# Table of films with (110) faces with band gap, electron affinity and ionisation energy

The following table holds band gap, electron affinity and ionisation energy of 7 films with (110) faces, as computed with r2SCAN in VASP 6.6.1. The structures come from an earlier relaxation with PBE, a different method from the one used here.

```
crystal      crystal structure                     film  band gap (eV)  electron affinity (eV)  ionisation energy (eV)
MgO(110)                     –  10 Å, Mg at the surface           2.58                    2.27                    4.85
AlAs(110)                    –  12 Å, As at the surface           1.36                    4.27                    5.63
SiGe(110)          zinc blende          9.9 Å, H-capped           1.35                    3.35                    4.70
ScN(110)             rock salt                    6.4 Å           1.33                    2.30                    3.63
InSb(110)          zinc blende                    9.4 Å           0.95                    3.84                    4.79
CuInS2(110)              I-42d                    9.9 Å           0.82                    4.40                    5.22
FeN(110)           zinc blende                    6.0 Å           0.23                    5.05                    5.28
```

The band gap spans from 0.23 eV for FeN(110) to 2.58 eV for MgO(110). The table shows the electron affinity mostly running against the band gap: larger band gap, smaller electron affinity. AlAs(110) and ScN(110) do not fit the tendency. With the larger band gap (1.36 eV against 1.33 eV), AlAs(110) still has the larger electron affinity (4.27 eV against 2.30 eV).